The following table contains calculated shear modulus, bulk modulus, mean nearest-neighbour distance and Poisson's ratio for 14 crystals of four elements. The calculations used PET-OMAD-S+D3(BJ) as implemented in UPET.

| crystal | shear modulus (GPa) | bulk modulus (GPa) | mean nearest-neighbour distance (Å) | Poisson's ratio |
|---|---|---|---|---|
| Zr3HfPb4S12 (Pm) | 28.56 | 40.7 | 2.56 | 0.2155 |
| In4GeBi2Te (I-42m) | 13.19 | 40.8 | 2.70 | 0.3542 |
| NaInCd2Se4 (I-42m) | 8.61 | 44.5 | 2.60 | 0.4092 |
| CaMgPb2P4 (I-4) | 9.33 | 49.4 | 2.58 | 0.4111 |
| Al2GaIn3Sb6 (Cm) | 23.56 | 49.5 | 2.67 | 0.2947 |
| SbAsTe2Se (P2_1/m) | 21.85 | 51.7 | 2.82 | 0.3147 |
| Mg2Cd2TeS3 (R3m) | 14.96 | 54.1 | 2.48 | 0.3734 |
| LiGaSeS (P2/m) | 31.13 | 61.0 | 2.51 | 0.2821 |
| Li2NbBiO6 (R3) | 50.97 | 78.3 | 2.00 | 0.2327 |
| W3MoSe2S6 (Cm) | 52.67 | 80.4 | 2.41 | 0.2312 |
| Al5GaP4N2 (Cm) | 51.90 | 106.5 | 2.08 | 0.2905 |
| YSc4InN6 (Cm) | 136.49 | 193.6 | 2.19 | 0.2146 |
| YScGa2N4 (R-3m) | 78.30 | 205.6 | 2.19 | 0.3310 |
| Y2Al3GaN6 (P3m1) | 124.67 | 210.0 | 2.13 | 0.2522 |

Where the bulk modulus is higher, the mean nearest-neighbour distance is mostly smaller. SbAsTe2Se departs from this tendency: its bulk modulus is higher than that of Zr3HfPb4S12 (51.7 GPa against 40.7 GPa), yet its mean nearest-neighbour distance is larger (2.82 Å against 2.56 Å).

Some of the crystals considered exist only on paper, and calculations of this type do not show whether all of them can be produced.